Computed volume per atom, maximum zone-centre phonon frequency without LO shift and minimum optical phonon frequency for crystals of two elements

The volume per atom, maximum zone-centre phonon frequency without LO shift and minimum optical phonon frequency shown here for 9 crystals of two elements come from CHGNet 0.3.0 calculations run in the chgnet package. The mean atomic mass isn't a calculated result. It follows directly from the formula.

| crystal | structure | mean atomic mass (u) | volume per atom (Å³) | max. phonon at Γ, no LO shift (cm⁻¹) | min. optical phonon at Γ (cm⁻¹) |
|---|---|---|---|---|---|
| PrHg2 | P6/mmm | 180.7 | 26.5 | 95 | 11 |
| LaHg2 | P6/mmm | 180.0 | 27.3 | 78 | 14 |
| HgSe | wurtzite | 139.8 | 30.8 | 147 | 21 |
| NaPt2 | cubic Laves | 137.7 | 18.6 | 173 | 57 |
| NiRu | P4/mmm | 79.9 | 12.3 | 181 | 135 |
| TaH2 | fluorite | 61.0 | 7.8 | 999 | 943 |
| MnFe | CsCl type | 55.4 | 10.9 | 98 | 91 |
| MgF2 | rutile | 20.8 | 11.3 | 459 | 88 |
| Li3P | P6_3/mmc | 12.9 | 14.9 | 433 | 103 |

There is a general tendency here: the minimum optical phonon frequency is mostly lower where the volume per atom is larger. HgSe doesn't follow this tendency: its volume per atom is larger than that of PrHg2 (30.8 Å³ against 26.5 Å³), yet its minimum optical phonon frequency is higher (21 cm⁻¹ against 11 cm⁻¹). The mean volume per atom is 28.2 Å³ across the 3 crystals that contain mercury, compared with 12.6 Å³ across the others.